Using vdW-DF-cx within SIESTA 5.4.2, we calculated the band gap and density of 10 crystals of four elements. The results are collected in the table. The mean atomic mass is fixed by the chemical formula and therefore does not depend on the calculations.

| crystal | structure | mean atomic mass (u) | band gap (eV) | density (g/cm³) |
|---|---|---|---|---|
| NaInBrCl | P4mm | 63.3 | 2.15 | 4.05 |
| K2NaRhF6 | Fm-3m | 31.8 | 1.95 | 3.57 |
| LiHfAlPd | F-43m | 79.7 | 0.74 | 8.47 |
| FeCoPdRh | Pmmm | 81.0 | 0.00 | 10.50 |
| ZrZnCu2Se4 | I-42m | 74.9 | 0.81 | 5.32 |
| PtMoTe2Se2 | Pm | 117.4 | 0.00 | 8.23 |
| ScInGe2Te5 | P3m1 | 104.8 | 0.00 | 5.99 |
| NaGa2TlTe4 | I422 | 109.7 | 0.75 | 6.25 |
| RbSr3AsSe2 | P4/mmm | 83.0 | 0.00 | 3.84 |
| Zr10AlSnPb6 | P-31m | 127.8 | 0.00 | 9.49 |

Crystals that contain sodium, 3 in number, show a mean band gap of 1.62 eV, whereas the others show a mean of 0.22 eV. The band gap generally runs counter to the mean atomic mass, being smaller in crystals whose mean atomic mass is higher. This tendency is not without exceptions. Although NaGa2TlTe4 has the higher mean atomic mass (109.7 u against 81.0 u for FeCoPdRh), its band gap of 0.75 eV is larger than that of FeCoPdRh, 0.00 eV.